**Computed effective electron mass, effective hole mass and band gap of crystals that contain magnesium**

We calculated the effective electron mass, effective hole mass and band gap of 8 crystals that contain magnesium with AM05 in VASP. The table gives the values. The geometries came from an earlier relaxation with PBE.

```json
[
  {"crystal": "Ba2MgF6 (P-3m1)", "electron mass (mₑ)": 0.5, "hole mass (mₑ)": 6.9, "band gap (eV)": 5.2},
  {"crystal": "Ba2MgCl6 (P-3m1)", "electron mass (mₑ)": 0.5, "hole mass (mₑ)": 4.0, "band gap (eV)": 3.7},
  {"crystal": "MgZnSiGeO6 (R3)", "electron mass (mₑ)": 0.3, "hole mass (mₑ)": 2.9, "band gap (eV)": 3.4},
  {"crystal": "MgZnGe2O6 (R3)", "electron mass (mₑ)": 0.3, "hole mass (mₑ)": 2.6, "band gap (eV)": 2.8},
  {"crystal": "Mg6SeS5 (P3m1)", "electron mass (mₑ)": 0.2, "hole mass (mₑ)": 0.7, "band gap (eV)": 2.7},
  {"crystal": "Ba2MgBr6 (P-3m1)", "electron mass (mₑ)": 0.4, "hole mass (mₑ)": 3.6, "band gap (eV)": 2.7},
  {"crystal": "Mg3ZnCd2O6 (C2/m)", "electron mass (mₑ)": 0.2, "hole mass (mₑ)": 1.5, "band gap (eV)": 1.4},
  {"crystal": "MgZn3Cd2O6 (C2)", "electron mass (mₑ)": 0.1, "hole mass (mₑ)": 0.4, "band gap (eV)": 0.6}
]
```

The effective hole mass and the effective electron mass mostly rose together: crystals with a larger effective hole mass generally showed a larger effective electron mass. Averaged over the 3 crystals that contain barium, the effective hole mass was 4.8 mₑ. For the other crystals, the mean was 1.6 mₑ. The effective hole mass decreased step by step along Ba2MgF6 6.9 mₑ, Ba2MgCl6 4.0 mₑ, Ba2MgBr6 3.6 mₑ, where only one element changed, going down its group.

As is usual for AM05, the calculated band gaps were likely smaller than measured ones.